Overview of elastic constant C13 and maximum zone-centre phonon frequency without LO shift in crystals that contain arsenic

This table collects 10 crystals that contain arsenic. Their elastic constant C13 and maximum zone-centre phonon frequency without LO shift were calculated with MACE at the MACE-MPA-0 level.

```
crystal     structure  C13 (GPa)  max. phonon at Γ, no LO shift (cm⁻¹)
AlB3As2N2        P3m1     112.45                                 825.1
B4As2PN           R3m     104.26                                 823.7
Al4GaBiAs4        R3m      44.02                                 344.6
Ga3As2P          P3m1      38.76                                 342.9
Mg4PbAs2P2     P4/mmm      31.24                                 409.8
Al4InSb4As        R3m      30.59                                 312.1
ZnSnAsP          P3m1      21.97                                 315.9
MnPbAsP          P3m1      12.44                                 304.4
Ca3BiAs2P       P-6m2      12.25                                 278.9
Ta4AsBr          P4mm       6.78                                 150.3
```

Of all entries, Ta4AsBr has the lowest maximum zone-centre phonon frequency without LO shift and AlB3As2N2 the highest, at 150.3 cm⁻¹ and 825.1 cm⁻¹ respectively. On the whole, elastic constant C13 and maximum zone-centre phonon frequency without LO shift rise together here: a higher elastic constant C13 usually comes with a higher maximum zone-centre phonon frequency without LO shift. An example that goes the other way: the elastic constant C13 of Al4GaBiAs4 (44.02 GPa) is higher than that of Mg4PbAs2P2 (31.24 GPa), and still Al4GaBiAs4 has a lower maximum zone-centre phonon frequency without LO shift, 344.6 cm⁻¹ compared with 409.8 cm⁻¹.